Table of calculated gap between filled and empty levels and maximum atomic spin moment: point defects in crystals that contain zinc

The table below lists the gap between filled and empty levels and maximum atomic spin moment of 11 point defects in crystals that contain zinc. All values were calculated with HSE06 in VASP 6.6.1. The structures used here come from an earlier relaxation with r2SCAN.

```
crystal     crystal structure                                      defect  gap between filled and empty levels (eV)  max. spin moment of an atom (μB)
ZnCr2O4              I4_1/amd            O interstitial, cell of 29 atoms                                      4.11                              2.89
MgZn5O6                  C222                  Cu-doped, cell of 24 atoms                                      2.68                              0.77
Zn5Te4S                   R3m                  Sb-doped, cell of 40 atoms                                      0.89                              0.32
ZnAg2SiO4                  Pc                  As-doped, cell of 32 atoms                                      0.84                              0.23
Mg3Zn5S8                   Pm  Mg vacancy (site 3 of 3), cell of 31 atoms                                      0.63                              0.40
Cu2ZnSnSe4                I-4                                      20% Cr                                      0.52                              3.09
ZnTe              zinc blende                  Ta-doped, cell of 32 atoms                                      0.09                              1.69
ZnS                       R3m                   C-doped, cell of 40 atoms                                      0.00                              0.65
ZnO                    P6_3mc                                    6.25% Cu                                      0.00                              0.61
ZnCd5Se2S4                 Cm  Cd vacancy (site 2 of 5), cell of 23 atoms                                      0.00                              0.38
MgZnSnO4                 Imma         Mg-on-Sn antisite, cell of 28 atoms                                      0.00                              0.42
```

The maximum atomic spin moment does not follow the gap between filled and empty levels in any clear way across this set.